The table below lists the substitution energy and change in volume per atom of 10 point defects in crystals that contain manganese, all calculated with SevenNet-0 in SevenNet.

```
crystal	crystal structure	defect	substitution energy (eV)	change in volume (%)
Mn6Ni16P7	Fm-3m	C-doped, cell of 29 atoms	3.104	-2.7
MnGaCo2	Heusler	Cd-doped, cell of 32 atoms	2.184	1.9
MnPt3	Cu3Au type	Au-doped, cell of 32 atoms	1.640	0.7
MnSe	R-3m	Sb-doped, cell of 28 atoms	0.743	2.7
CaMnSi	P4/nmm	Ga-doped, cell of 24 atoms	0.735	1.3
MnAl2Ni3	P4/mmm	Fe-doped, cell of 24 atoms	0.266	-0.1
Nb2MnCoSb2	R3m	Ni-doped, cell of 24 atoms	0.105	0.3
LaMnSi2	Cmcm	Ce-doped, −1% biaxial strain in the (010) plane, cell of 32 atoms	-0.090	-0.7
MnFe2NiB2	Fmm2	Co-doped, cell of 36 atoms	-0.197	1.3
Sc2MnSe4	I4_1/amd	Zn-doped, cell of 28 atoms	-0.390	-0.4
```

There is no evident pattern connecting the substitution energy with the change in volume per atom among these crystals. On average, the change in volume per atom is -0.5 % for the 3 crystals that contain nickel and 0.8 % for the remaining ones.